**Poisson's ratio, density and lattice parameter c across a set of crystals of space group Pmmm that contain silicon**

We have now calculated the Poisson's ratio, density and lattice parameter c for 8 crystals of space group Pmmm that contain silicon, using PBE in CP2K 2026.2, and the results are collected in the table. Unlike the other columns, the mean atomic mass comes straight from the formula rather than from the calculations.

```
crystal     Poisson's ratio  density (g/cm³)  c (Å)  mean atomic mass (u)
TiVSi2                0.333              4.7   4.23                 38.74
SiGe2SnO8             0.250              5.7   6.43                 35.00
VMoSi2                0.311              6.1   4.40                 50.77
HfSiGeSnO8            0.274              6.6   6.61                 43.83
HfVSi2                0.319              7.8   4.43                 71.40
ZrTaSi2               0.298              8.0   4.77                 82.09
TaVSi2                0.296              8.3   4.47                 72.02
VWSi2                 0.309              8.8   4.40                 72.74
```

- The Poisson's ratio ranges from 0.250 for SiGe2SnO8 up to 0.333 for TiVSi2.
- As a rough rule here, the higher the Poisson's ratio, the smaller the lattice parameter c.
- Compare HfVSi2 with VWSi2. The Poisson's ratio is higher for HfVSi2 (0.319 against 0.309), but the lattice parameter c of HfVSi2 is larger (4.43 Å against 4.40 Å).

Keep in mind that PBE typically overestimates volumes slightly, and the densities are slightly too low as a result.